Calculated values of defect formation energy and outward shift of the neighbours for 9 point defects in crystals that contain barium are collected in the table. The calculations used MACE-MPA-0 in MACE 0.3.16.

```
crystal    crystal structure                                       defect  defect formation energy (eV)  mean outward shift of neighbours (Å)
Ba2TaSnO6             P4/mmm          Ta-on-Sn antisite, cell of 40 atoms                         -2.93                                 -0.10
Ba2ScTaO6             P4/mmm          Sc-on-Ba antisite, cell of 30 atoms                         -0.08                                 -0.06
BaCu4As2                R-3m  Cu vacancy (13-fold site), cell of 27 atoms                          0.08                                 -0.05
BaZrO3      cubic perovskite                  O vacancy, cell of 39 atoms                          5.83                                  0.07
BaTaSbO6                P312                  O vacancy, cell of 26 atoms                          3.63                                  0.14
BaSrTi2O6             P4/mmm    O vacancy (site 1 of 3), cell of 29 atoms                          4.87                                  0.17
Ba2TiPbO6               P4mm                 Ti vacancy, cell of 39 atoms                         13.88                                  0.19
Ba2HfO4               I4/mmm   O vacancy (next to 1 Hf), cell of 34 atoms                          5.50                                  0.19
Ba5SrO6                 C2/m   Ba vacancy (site 1 of 3), cell of 23 atoms                          5.34                                  0.26
```

A tendency is clear: where the outward shift of the neighbours is larger, the defect formation energy is mostly higher too. The O vacancy in BaSrTi2O6 runs against this: its outward shift of the neighbours is larger than that of the O vacancy in BaZrO3 (0.17 Å against 0.07 Å), yet its defect formation energy, 4.87 eV, is lower than the 5.83 eV of the O vacancy in BaZrO3. The outward shift of the neighbours is largest for the Ba vacancy in Ba5SrO6 (0.26 Å) and smallest for the Ta-on-Sn antisite in Ba2TaSnO6 (-0.10 Å). Here every defect is neutral, and atoms are taken from or added to the pure elements.